### A table of mean nearest-neighbour distance and density for crystals of two elements

For 12 crystals of two elements, the mean nearest-neighbour distance and density were calculated with r2SCAN using VASP, and the results are given below. The mean atomic mass was not calculated with the method above. It follows from the chemical formula.

| crystal | structure | mean nearest-neighbour distance (Å) | mean atomic mass (u) | density (g/cm³) |
|---|---|---|---|---|
| Ba7Sr | Fm-3m | 4.5255 | 131.12 | 3.322 |
| BaPb2 | Pnma | 3.2790 | 183.91 | 7.887 |
| NaMg5 | P-62m | 3.1972 | 24.09 | 1.676 |
| SrIn4 | I4/mmm | 3.0433 | 109.38 | 6.212 |
| NaSb2 | C2/m | 2.9658 | 88.84 | 4.428 |
| PtBi | NiAs type | 2.8270 | 202.03 | 14.566 |
| PdSb4 | Ccce | 2.7684 | 118.69 | 7.792 |
| CoPt3 | Cu3Au type | 2.7317 | 161.04 | 18.552 |
| PdTe2 | CdI2 type | 2.7188 | 120.54 | 7.981 |
| HgO | zinc blende | 2.2687 | 108.29 | 10.003 |
| SbO2 | fluorite | 2.2662 | 51.25 | 7.125 |
| MgC2 | P4_2/mnm | 1.5505 | 16.11 | 2.109 |

The density of CoPt3, 18.552 g/cm³, is the highest value in the table, and that of NaMg5, 1.676 g/cm³, is the lowest. The density and the mean atomic mass tend to rise together: a higher density usually goes with a higher mean atomic mass. HgO and Ba7Sr break the pattern. The density is 10.003 g/cm³ for HgO and 3.322 g/cm³ for Ba7Sr, yet the mean atomic mass of HgO, 108.29 u, is lower than the 131.12 u of Ba7Sr. Density is the mean atomic mass divided by the volume per atom. For Ba7Sr the volume per atom is 65.5 Å³, against 18.0 Å³ for HgO, and this outweighs the heavier atoms of Ba7Sr, which is therefore the less dense crystal.